Table of minimum direct gaps for crystals that contain cadmium

We computed the minimum direct gaps of 11 crystals that contain cadmium with HSE06@PBE in GPAW. The values are listed below. The crystal structures used here had been relaxed beforehand with PBEsol. The column with the mean atomic mass contains no calculated values. These follow from the formula of each crystal.

```
crystal     structure  mean atomic mass (u)  minimum direct gap (eV)
MgZn2CdTe4         Cm                  97.2                    2.047
CdAg6Cl8        Fm-3m                  69.5                    2.536
Mg3CdTe4         Amm2                  87.0                    2.558
MgZn2CdSe4         Pm                  72.9                    2.114
Mg2Cd3SeS4       Imm2                  59.3                    1.764
CaZnCd2O4        P3m1                  49.3                    1.773
Cd8SeS7          P3m1                  75.2                    1.630
MgCd4O5            Cm                  55.4                    1.423
CaCdF4           R-3m                  38.1                    6.831
MgCd3S4        P2_1/m                  61.2                    1.686
MgCdTe2          P3m1                  98.0                    2.111
```

The largest minimum direct gap in the table belongs to CaCdF4, with 6.831 eV, and the smallest minimum direct gap to MgCd4O5, with 1.423 eV. For these crystals, the minimum direct gap and the mean atomic mass appear to vary independently of each other. Although the minimum direct gap of MgZn2CdSe4 (2.114 eV) is close to that of MgCdTe2 (2.111 eV), the two differ clearly in mean atomic mass, with 72.9 u and 98.0 u.